The table below has 10 point defects in crystals that contain selenium in it. The columns are maximum shift of a host atom and outward shift of the neighbours. None of it is measured. It all comes from LDA runs in VASP 6.6.1.

| crystal | crystal structure | defect | max. shift of a host atom (Å) | mean outward shift of neighbours (Å) |
|---|---|---|---|---|
| SrSe2 | I4/mcm | Se vacancy, cell of 23 atoms | 1.16 | -1.160 |
| Sn3Se5S | P3m1 | S vacancy, cell of 35 atoms | 0.66 | 0.045 |
| PdPtSe2S2 | P2_1/c | S vacancy, cell of 23 atoms | 0.49 | 0.028 |
| Mg4Se3S | R3m | Se vacancy (site 2 of 3), cell of 31 atoms | 0.32 | -0.248 |
| MgHgSe2 | Cm | Hg vacancy, +2% biaxial strain in the (10-10) plane, cell of 35 atoms | 0.32 | -0.235 |
| Pb2SeS | P4/mmm | Se-on-Pb antisite (next to 2 S and 4 Se), cell of 32 atoms | 0.30 | -0.046 |
| PdTeSe | P3m1 | Pd-on-Se antisite, cell of 27 atoms | 0.26 | 0.029 |
| Mg4P2Se | P4/mmm | P vacancy, cell of 27 atoms | 0.21 | 0.202 |
| Sc2ZrAs2Se2 | Pmmm | Sc-on-Se antisite (next to 2 Sc and 2 Zr), cell of 28 atoms | 0.16 | 0.101 |
| SrSe | rock salt | Sr vacancy, cell of 31 atoms | 0.07 | 0.074 |

Put the maximum shift of a host atom next to the outward shift of the neighbours. Mostly, when one goes up, the other goes down. The trend isn't perfect. Compare the S vacancy in Sn3Se5S with the Se-on-Pb antisite in Pb2SeS. Maximum shift of a host atom: 0.66 Å and 0.30 Å. Outward shift of the neighbours: 0.045 Å and -0.046 Å. So the S vacancy in Sn3Se5S has the larger maximum shift of a host atom, but its outward shift of the neighbours is larger. Same thing with the P vacancy in Mg4P2Se and the Sr vacancy in SrSe. Look at maximum shift of a host atom first. The P vacancy in Mg4P2Se is at 0.21 Å and the Sr vacancy in SrSe is at 0.07 Å, so the P vacancy in Mg4P2Se has the larger maximum shift of a host atom. Now outward shift of the neighbours. The P vacancy in Mg4P2Se is at 0.202 Å and the Sr vacancy in SrSe is at 0.074 Å. So the outward shift of the neighbours of the P vacancy in Mg4P2Se is larger.